For 15 crystals that contain tin we calculated the elastic constant C11, elastic constant C33 and maximum zone-centre phonon frequency without LO shift with PET-MAD-S 1.6, running UPET, and the results are summarised below.

\begin{tabular}{lrrrr}
\hline
crystal & structure & C11 (GPa) & C33 (GPa) & max. phonon at Γ, no LO shift (cm⁻¹) \\
\hline
CuAuPdSn2 & P3m1 & 123 & 173.8 & 195.00 \\
CuAuSn2 & P-3m1 & 112 & 154.8 & 204.12 \\
Sn2Pb3SeS4 & R3m & 87 & 74.9 & 245.22 \\
Ge11Sn & P3m1 & 105 & 129.8 & 283.64 \\
Sn4SeS7 & R3m & 86 & 96.7 & 320.55 \\
PtSn3S8 & R-3m & 85 & 107.6 & 328.65 \\
GeSnP2 & I-42d & 91 & 46.7 & 351.71 \\
Si4Ge7Sn & P3m1 & 126 & 156.7 & 397.45 \\
Si3Ge9Sn4 & P3m1 & 98 & 124.8 & 444.15 \\
Si2Ge7Sn & R3m & 116 & 128.8 & 452.63 \\
Si5Sn3 & R3m & 115 & 126.3 & 458.70 \\
BeAg2SnS4 & I-42m & 75 & 103.3 & 560.17 \\
GeSn5C2 & R3m & 89 & 108.8 & 649.49 \\
GeSn5N8 & I-4 & 140 & 159.8 & 755.41 \\
Sn3N4 & P6\_3/m & 151 & 257.9 & 756.00 \\
\hline
\end{tabular}

The elastic constant C11 ranges from 75 GPa for BeAg2SnS4 to 151 GPa for Sn3N4. Crystals with a higher elastic constant C33 tend to have a higher elastic constant C11 as well. Compare PtSn3S8 and GeSnP2: 107.6 GPa against 46.7 GPa for the elastic constant C33, but 85 GPa against 91 GPa for the elastic constant C11, so the elastic constant C11 of PtSn3S8 is lower despite its higher elastic constant C33. CuAuSn2 and Si2Ge7Sn go against the tendency too. Although the elastic constant C33 of CuAuSn2 (154.8 GPa) is higher than that of Si2Ge7Sn (128.8 GPa), the elastic constant C11 of CuAuSn2 (112 GPa) is lower than that of Si2Ge7Sn (116 GPa). The mean elastic constant C11 is 83 GPa for the 4 crystals that contain sulfur and 115 GPa for the others.